For this exercise we take 6 crystals of space group Fd-3m that contain oxygen and tabulate their band gaps, values that were calculated with HSEsol using VASP. Before these calculations, the structures were relaxed with PBE, a different method. Only the mean atomic mass does not stem from the calculations, since the formula already determines it.

```
crystal   mean atomic mass (u)  band gap (eV)
GeO2                      34.9            4.6
Sn2Bi2O7                  69.8            3.7
SnO2                      50.2            3.1
TiO2                      26.6            4.7
CO2                       14.7            5.8
SiO2                      20.0            7.2
```

As a rule, though not without exceptions, a larger band gap goes together with a lower mean atomic mass in this table. Sn2Bi2O7 and SnO2 go against this tendency. Sn2Bi2O7 has the larger band gap (3.7 eV against 3.1 eV), yet its mean atomic mass is higher: 69.8 u against 50.2 u. The series CO2 5.8 eV, SiO2 7.2 eV, GeO2 4.6 eV, SnO2 3.1 eV replaces a single element by the next one down its group, yet the band gap rises at some steps and falls at others.